The table below lists the mean nearest-neighbour distance and formation energy of 15 crystals that contain selenium, as calculated with PBE+D3(BJ) in GPAW. Calculations of this kind do not show whether all of these crystals can be made, and some of them exist only on paper.

| crystal | structure | mean nearest-neighbour distance (Å) | formation energy (eV/atom) |
|---|---|---|---|
| BiSb5Te6Se3 | Cm | 2.98 | −0.2063 |
| Sn4Te3Se3S2 | P3m1 | 2.77 | −0.2831 |
| ZrHfTe2Se2 | Cm | 2.73 | −1.0932 |
| SnSe2 | P6_3mc | 2.73 | −0.3734 |
| SbAs3Te3Se3 | Pm | 2.72 | −0.0739 |
| GaSe | zinc blende | 2.64 | −0.1915 |
| Sn5Se3S7 | P3m1 | 2.62 | −0.4905 |
| HfTaSe4 | C2/m | 2.61 | −1.0417 |
| TaSe2 | P6_3mc | 2.59 | −0.8148 |
| VTeSe | P3m1 | 2.57 | −0.4961 |
| GaIn2Se3 | Cm | 2.56 | −0.4993 |
| GeSn3SeS7 | P3m1 | 2.56 | −0.4584 |
| TeSe3 | P3_121 | 2.52 | 0.0083 |
| Nb3MoSe4S4 | P3m1 | 2.50 | −0.9614 |
| Pt5Se7S3 | Cm | 2.46 | −0.3899 |

- The mean nearest-neighbour distance and the formation energy appear to vary independently of each other in this set.
- Of the crystals listed, BiSb5Te6Se3 has the largest mean nearest-neighbour distance (2.98 Å), while Pt5Se7S3 has the smallest mean nearest-neighbour distance (2.46 Å).
- A similar mean nearest-neighbour distance does not guarantee a similar formation energy. For Sn5Se3S7 and HfTaSe4, the mean nearest-neighbour distance is 2.62 Å and 2.61 Å, but the formation energy is −0.4905 eV/atom and −1.0417 eV/atom.